**Crystals of space group I-4 compared by band gaps**

We calculated the band gaps of 11 crystals of space group I-4. The method was r2SCAN, and the runs were done in GPAW. The mean atomic mass needs no calculation of this kind. You can read it off the formula.

```
crystal	mean atomic mass (u)	band gap (eV)
Si9C	26.48	1.0
Sc2TaVO8	37.48	2.8
Si2GeSnN4	37.94	0.0
SiGeS4	38.16	2.8
HfSiGeSnO8	43.83	3.5
CdCu2SiS4	49.48	1.6
NaLaZrHfO6	52.76	4.4
Al2HgS4	54.68	2.5
LuHf2TaO8	70.07	4.3
Cd2SiSnAs4	83.91	0.5
InAgAuBSe4	93.29	0.5
```

- In the table, NaLaZrHfO6 has the largest band gap. That value is 4.4 eV. At the other end sits Si2GeSnN4, with 0.0 eV.
- The mean atomic mass and the band gap do not track each other here. Knowing one tells you little about the other.
- The mean atomic mass of Sc2TaVO8 is 37.48 u. That of Si2GeSnN4 is 37.94 u, nearly the same. But their band gap values, 2.8 eV and 0.0 eV, are clearly apart.
- 3 of the crystals contain hafnium. Their average band gap comes to 4.1 eV. The other crystals average 1.5 eV.